Calculations with LDA, carried out in SIESTA 5.4.2, yielded the density and mean nearest-neighbour distance of the 17 crystals of three elements shown in the table.

| crystal | density (g/cm³) | mean nearest-neighbour distance (Å) |
|---|---|---|
| MgAl2O4 (Imma) | 3.71 | 1.83 |
| MgCdAg2 (Heusler) | 8.49 | 2.82 |
| P3Se2S (P-3m1) | 4.40 | 2.59 |
| In3As2N (Imm2) | 6.13 | 2.32 |
| GaGeTe (R-3m) | 5.53 | 2.50 |
| SrCu2O3 (Cmmm) | 5.79 | 1.99 |
| CaSnO3 (cubic perovskite) | 5.34 | 2.17 |
| LiNi2Si (Heusler) | 6.34 | 2.35 |
| MnCr3Te4 (P2/m) | 7.36 | 2.73 |
| AlIn3As4 (P-43m) | 5.31 | 2.52 |
| Na2HI (P4/mmm) | 2.82 | 2.93 |
| TiAl3Pt (P3m1) | 6.43 | 2.56 |
| Zn6Ni5Au (Pmmm) | 10.48 | 2.46 |
| LiAl2Ni (Heusler) | 4.12 | 2.50 |
| HfNbC2 (P4/mmm) | 10.77 | 2.24 |
| Bi2Te2S (R-3m) | 7.74 | 3.00 |
| PdPtSe2 (C2/m) | 10.18 | 2.44 |

No clear relation between the mean nearest-neighbour distance and the density is apparent in this table.

The volumes given by LDA tend to fall slightly short of measured values. As a result, densities come out slightly too high.